Below are the density of states near the Fermi level, mean nearest-neighbour distance and density of 13 crystals that contain silver, obtained from PBEsol calculations in VASP.

| crystal | structure | DOS within 0.2 eV of the Fermi level (states/eV per atom) | mean nearest-neighbour distance (Å) | density (g/cm³) |
|---|---|---|---|---|
| LiAgB2C2 | P-3m1 | 0.04 | 1.90 | 5.2 |
| Li2AgBi | F-43m | 0.07 | 2.91 | 7.2 |
| Al4NiCu2Ag | Pmmm | 0.22 | 2.55 | 6.2 |
| Li2AgAu | Heusler | 0.27 | 2.66 | 9.1 |
| AlAg | Pm | 0.28 | 2.74 | 6.9 |
| Ag7Pd | Pmm2 | 0.29 | 2.82 | 10.9 |
| Cu2Ag3PdSn2 | R3m | 0.29 | 2.75 | 10.0 |
| Ga2Cu3Ag3 | P-6m2 | 0.30 | 2.67 | 9.5 |
| In2NiCu2Ag3 | R3m | 0.30 | 2.61 | 9.8 |
| Ag4AuPdSn2 | Pm | 0.31 | 2.86 | 11.4 |
| AgSn3 | Cmmm | 0.41 | 3.18 | 8.1 |
| Lu4Ag2AuPt | R-3m | 0.53 | 2.95 | 13.2 |
| InNiAg2 | P3m1 | 0.53 | 2.67 | 9.8 |

Splitting the table into the 3 crystals that contain lithium and the rest gives a mean density of states near the Fermi level of 0.13 states/eV per atom for the first group and 0.35 states/eV per atom for the second. Crystals with a higher density of states near the Fermi level tend to have a higher density as well. AgSn3 is an exception: its density of states near the Fermi level is higher than that of Ag7Pd (0.41 states/eV per atom against 0.29 states/eV per atom), yet its density is lower (8.1 g/cm³ against 10.9 g/cm³).